For 10 crystals that contain iron I computed density, formation energy and mean nearest-neighbour distance at the PET-OMat-S level in UPET. The table gives the values.

| crystal | density (g/cm³) | formation energy (eV/atom) | mean nearest-neighbour distance (Å) |
|---|---|---|---|
| Zr2FePt3 (R-3m) | 13.504 | −0.7443 | 2.70 |
| Gd2Fe3Ru3Si4 (P2/m) | 8.117 | −0.5698 | 2.49 |
| Fe2NiSi (F-43m) | 7.367 | −0.3125 | 2.44 |
| FeMoB (Fmmm) | 8.319 | −0.1841 | 2.28 |
| ZrTiCr2Fe2 (Amm2) | 7.179 | −0.1658 | 2.50 |
| YZrFe4 (F-43m) | 7.392 | −0.1535 | 2.66 |
| Fe3Ni3Pt2 (P4mm) | 12.169 | −0.1371 | 2.57 |
| FeAuSi2 (Pmn2_1) | 8.993 | −0.0843 | 2.37 |
| NaFe4Sb12 (Im-3) | 7.265 | −0.0798 | 2.61 |
| FeCo3Ni3Pt (C2/m) | 10.749 | −0.0435 | 2.54 |

The highest formation energy in the table belongs to FeCo3Ni3Pt (−0.0435 eV/atom), the lowest to Zr2FePt3 (−0.7443 eV/atom). No clear connection between the mean nearest-neighbour distance and the formation energy shows up in these results. A pair with similar mean nearest-neighbour distance but distinct formation energy is Gd2Fe3Ru3Si4 (2.49 Å, −0.5698 eV/atom) and ZrTiCr2Fe2 (2.50 Å, −0.1658 eV/atom).